## Computed values of band gaps for crystals that contain nitrogen

Calculations with r2SCAN+rVV10 in the unnamed plane-wave code were carried out for 13 crystals that contain nitrogen. The table gives the resulting band gaps. The mean atomic mass listed in the table is not a calculated result. It follows directly from the chemical formula.

```
crystal           mean atomic mass (u)  band gap (eV)
TaN (rock salt)                     97            0.0
LuN (rock salt)                     94            0.1
LaN (rock salt)                     76            0.1
ZnSnN2 (Pna2_1)                     53            0.5
SrHfN2 (R-3m)                       74            0.6
CaZrN2 (R-3m)                       40            0.8
Hf2N2O (P2_1/m)                     80            1.5
Hf2N2O (C2/m)                       80            2.4
LiNO3 (R-3c)                        14            3.7
Al2GaN3 (Imm2)                      28            3.8
BN (Fmm2)                           12            3.9
BN (zinc blende)                    12            5.0
BN (wurtzite)                       12            5.7
```

- The largest band gap in the table belongs to BN (wurtzite), at 5.7 eV. The smallest belongs to TaN, at 0.0 eV.
- A higher mean atomic mass generally goes together with a smaller band gap in this table.
- Comparing Hf2N2O (C2/m) with ZnSnN2 gives a counterexample. The mean atomic mass is higher for Hf2N2O (C2/m) (80 u against 53 u), while the band gap is larger (2.4 eV against 0.5 eV).